For 12 crystals of space group I4/mmm, we compute the densities of states near the Fermi level with PBE+SOC, using FLEUR, and collect the results in the table below. The calculations use crystal structures that we relax beforehand with PBEsol. The formula of each crystal fixes its mean atomic mass, so this column is not a result of the calculations.

```
crystal   DOS within 0.2 eV of the Fermi level (states/eV per atom)  mean atomic mass (u)
Hf2Pd                                                          0.60                154.47
AlAu2                                                          0.24                140.31
WGe2                                                           0.28                109.70
LuCu2Si2                                                       0.20                 71.65
Ti2In                                                          1.14                 70.18
Ti2Cd                                                          0.63                 69.38
TaAl3                                                          0.15                 65.47
LaCu2Si2                                                       0.28                 64.43
LaNi2Si2                                                       0.77                 62.49
NbAl3                                                          0.13                 43.46
CaNi2Si2                                                       0.58                 42.73
VAl3                                                           0.20                 32.97
```

The density of states near the Fermi level does not follow the mean atomic mass in any clear way here. Ti2In has the highest density of states near the Fermi level in the table (1.14 states/eV per atom), and NbAl3 has the lowest density of states near the Fermi level (0.13 states/eV per atom).